Calculated density of states near the Fermi level and work function of films that contain lanthanum

For 15 films that contain lanthanum, the table lists density of states near the Fermi level and work function. These are calculated values, obtained with PBEsol in the unnamed code.

| crystal | crystal structure | film | DOS within 0.2 eV of the Fermi level (states/eV per atom) | work function (eV) |
|---|---|---|---|---|
| LaRhSi3(100) | I4mm | 12.7 Å | 0.4 | 3.951 |
| LaNiBP(100) | P4/nmm | 6.0 Å | 0.6 | 3.570 |
| La3H4Br2(111) | – | 10 Å, Br at the surface | 0.3 | 4.261 |
| La2BC3(001) | – | 13 Å, B at the surface | 0.5 | 5.751 |
| LaRu2As2(100) | I4/mmm | 4.2 Å | 0.9 | 3.809 |
| LaCuAuGe2(100) | I-4m2 | 8.5 Å | 0.4 | 3.981 |
| LaIrP(110) | I4_1md | 7.3 Å | 0.5 | 3.495 |
| LaAlSi2(11-20) | P-3m1 | 4.2 Å | 0.6 | 3.890 |
| La5As4P(100) | Immm | 6.5 Å | 0.5 | 3.343 |
| LaYAl6(11-20) | P-6m2 | 9.6 Å | 0.6 | 3.638 |
| LiLaFe2Si2(100) | – | 8 Å, Li at the surface | 0.8 | 4.025 |
| La3H4N2(111) | – | 10 Å, N at the surface | 0.3 | 4.082 |
| LaYFe2Si2(100) | – | 8 Å, Y at the surface | 0.8 | 3.331 |
| Ac3La(111) | – | 9 Å, Ac at the surface | 1.9 | 3.084 |
| LaLu(11-20) | – | 11 Å, La at the surface | 1.7 | 2.916 |

Of all the crystals here, La2BC3(001) has the largest work function (5.751 eV) and LaLu(11-20) the smallest (2.916 eV). In most cases a higher density of states near the Fermi level goes with a smaller work function, although there are exceptions. There are exceptions, such as LiLaFe2Si2(100) compared with LaIrP(110). The density of states near the Fermi level is higher for LiLaFe2Si2(100), at 0.8 states/eV per atom rather than 0.5 states/eV per atom, and yet the work function is larger, at 4.025 eV rather than 3.495 eV. Comparing LaRu2As2(100) with La5As4P(100) turns up another exception. The density of states near the Fermi level of LaRu2As2(100) is higher at 0.9 states/eV per atom, against 0.5 states/eV per atom for La5As4P(100), whereas its work function is larger, at 3.809 eV against 3.343 eV.